Below you'll find transverse speed of sound, mean nearest-neighbour distance, elastic constant C44 and elastic constant C33 for 13 crystals that contain tantalum. These are calculated values (SevenNet-0, run in SevenNet).

```json
[
  {"crystal": "TaInSi2O8 (I-4m2)", "transverse speed of sound (km/s)": 3.7, "mean nearest-neighbour distance (Å)": 1.7221, "C44 (GPa)": 66.7, "C33 (GPa)": 417},
  {"crystal": "TaSi2C3 (P3m1)", "transverse speed of sound (km/s)": 3.5, "mean nearest-neighbour distance (Å)": 1.9315, "C44 (GPa)": 57.8, "C33 (GPa)": 382},
  {"crystal": "LuTaSiGeO8 (I-4m2)", "transverse speed of sound (km/s)": 3.3, "mean nearest-neighbour distance (Å)": 1.7790, "C44 (GPa)": 62.1, "C33 (GPa)": 430},
  {"crystal": "Ba2ZrTaO6 (P4/mmm)", "transverse speed of sound (km/s)": 3.2, "mean nearest-neighbour distance (Å)": 2.2487, "C44 (GPa)": 63.2, "C33 (GPa)": 283},
  {"crystal": "Sr3Hf2TaO9 (P-3m1)", "transverse speed of sound (km/s)": 3.1, "mean nearest-neighbour distance (Å)": 2.2125, "C44 (GPa)": 90.3, "C33 (GPa)": 233},
  {"crystal": "ErTaC2 (R-3m)", "transverse speed of sound (km/s)": 2.9, "mean nearest-neighbour distance (Å)": 2.3087, "C44 (GPa)": 112.7, "C33 (GPa)": 347},
  {"crystal": "TaWMoN3 (P3m1)", "transverse speed of sound (km/s)": 2.8, "mean nearest-neighbour distance (Å)": 2.1916, "C44 (GPa)": 66.3, "C33 (GPa)": 728},
  {"crystal": "Ta2NbVC2 (P3m1)", "transverse speed of sound (km/s)": 2.5, "mean nearest-neighbour distance (Å)": 2.1385, "C44 (GPa)": 51.5, "C33 (GPa)": 311},
  {"crystal": "TaNbCo6 (P4/mmm)", "transverse speed of sound (km/s)": 2.4, "mean nearest-neighbour distance (Å)": 2.5724, "C44 (GPa)": 81.1, "C33 (GPa)": 279},
  {"crystal": "TaVCN (R-3m)", "transverse speed of sound (km/s)": 2.4, "mean nearest-neighbour distance (Å)": 2.1400, "C44 (GPa)": 78.8, "C33 (GPa)": 303},
  {"crystal": "Ta2Co12P7 (P-6)", "transverse speed of sound (km/s)": 2.3, "mean nearest-neighbour distance (Å)": 2.2208, "C44 (GPa)": 57.7, "C33 (GPa)": 261},
  {"crystal": "TaWMoAs3 (P3m1)", "transverse speed of sound (km/s)": 2.1, "mean nearest-neighbour distance (Å)": 2.5781, "C44 (GPa)": 75.1, "C33 (GPa)": 282},
  {"crystal": "LiTaTe2 (P6_3/mmc)", "transverse speed of sound (km/s)": 1.5, "mean nearest-neighbour distance (Å)": 2.8539, "C44 (GPa)": 19.1, "C33 (GPa)": 74}
]
```

The largest mean nearest-neighbour distance here belongs to LiTaTe2, at 2.8539 Å. The smallest mean nearest-neighbour distance belongs to TaInSi2O8, at 1.7221 Å. There is a general tendency for the transverse speed of sound to be lower where the mean nearest-neighbour distance is larger, with some exceptions. Ba2ZrTaO6 doesn't fit that tendency. Its mean nearest-neighbour distance is larger than that of Ta2NbVC2 (2.2487 Å against 2.1385 Å), yet its transverse speed of sound is higher (3.2 km/s against 2.5 km/s). Compare Ba2ZrTaO6 (mean nearest-neighbour distance 2.2487 Å, transverse speed of sound 3.2 km/s) with Ta2Co12P7 (mean nearest-neighbour distance 2.2208 Å, transverse speed of sound 2.3 km/s): close in the first, clearly apart in the second.